# Crystals of three elements: calculated formation energy, density and volume per atom

Calculations with HSE06 in the unnamed plane-wave code supplied the formation energy, density and volume per atom shown here for 11 crystals of three elements. Unlike the other columns, the mean atomic mass comes directly from the formula, not from calculation.

| crystal | structure | formation energy (eV/atom) | density (g/cm³) | volume per atom (Å³) | mean atomic mass (u) |
|---|---|---|---|---|---|
| TiSiO4 | F-43m | -3.04 | 1.91 | 20.302 | 23 |
| LuWO4 | Cmmm | -2.60 | 9.32 | 12.551 | 70 |
| Ta5NbN6 | P-62m | -1.21 | 14.27 | 10.488 | 90 |
| Nb5MoN6 | P-31m | -0.96 | 8.52 | 10.465 | 54 |
| HfNi2Si2 | I4/mmm | -0.81 | 8.75 | 13.359 | 70 |
| NbMoN2 | P-31m | -0.74 | 8.85 | 10.175 | 54 |
| TiVC | P4/nmm | -0.69 | 5.38 | 11.411 | 37 |
| NbMo2N3 | P6_322 | -0.62 | 9.02 | 10.030 | 54 |
| ZrTi2C | Cmmm | -0.51 | 5.24 | 15.775 | 50 |
| Al2AsP | P-6m2 | -0.37 | 3.92 | 16.916 | 40 |
| InAu2Sn | P-3m1 | -0.20 | 11.56 | 22.541 | 157 |

Sorted by volume per atom, the crystals fall in no recognizable order of formation energy. InAu2Sn has the highest formation energy in the table, at -0.20 eV/atom, and TiSiO4 the lowest, at -3.04 eV/atom.